Electron affinity, band gap and ionisation energy for films that contain arsenic

For 14 films that contain arsenic, the table reports electron affinity, band gap and ionisation energy. All entries come from PBEsol calculations run in SIESTA. Geometries come from an earlier relaxation with PBE.

| crystal | crystal structure | film | electron affinity (eV) | band gap (eV) | ionisation energy (eV) |
|---|---|---|---|---|---|
| In5AsP4(100) | Imm2 | 4.2 Å | 3.45 | 1.828 | 5.28 |
| Ga4As3P(11-20) | R3m | 4.0 Å | 3.54 | 1.731 | 5.27 |
| GaAs(110) | zinc blende | 8.1 Å | 3.82 | 1.116 | 4.93 |
| CdHgAsI(11-20) | R3m | 6.9 Å | 3.84 | 1.592 | 5.44 |
| AlGa2As3(11-20) | P3m1 | 8.1 Å | 3.97 | 1.126 | 5.09 |
| AlGaAsN(11-20) | R3m | 7.1 Å | 4.05 | 0.793 | 4.84 |
| Al5As4P(11-20) | R3m | 8.0 Å | 4.18 | 1.158 | 5.33 |
| TlAs(110) | zinc blende | 9.0 Å | 4.34 | 0.319 | 4.66 |
| Al6Sb2AsP3(100) | C2 | 18.4 Å | 4.37 | 0.685 | 5.06 |
| Ga3AlAs4(11-20) | P3m1 | 6.1 Å | 4.40 | 0.910 | 5.31 |
| GaInAs2(100) | C2 | 21.1 Å | 4.44 | 0.417 | 4.85 |
| AlIn2As2N(100) | Imm2 | 5.8 Å | 4.53 | 0.173 | 4.71 |
| Ga5SbAs4(11-20) | R3m | 6.2 Å | 4.59 | 0.310 | 4.90 |
| BeGeAs2(11-20) | R3m | 9.7 Å | 4.84 | 0.230 | 5.07 |

In5AsP4(100) has the largest band gap in the table, at 1.828 eV, and AlIn2As2N(100) the smallest, at 0.173 eV. Sorting by band gap shows a tendency: the larger the band gap, the smaller the electron affinity, with some departures. Consider Al5As4P(11-20) and GaAs(110). Although the band gap of Al5As4P(11-20) is larger (1.158 eV against 1.116 eV), its electron affinity is larger: 4.18 eV against 3.82 eV. Also against the trend: Ga3AlAs4(11-20) has a larger band gap than TlAs(110) (0.910 eV vs. 0.319 eV) but a larger electron affinity (4.40 eV vs. 4.34 eV). Of the entries, 4 contain phosphorus. Their mean band gap is 1.351 eV, against 0.699 eV for the remainder.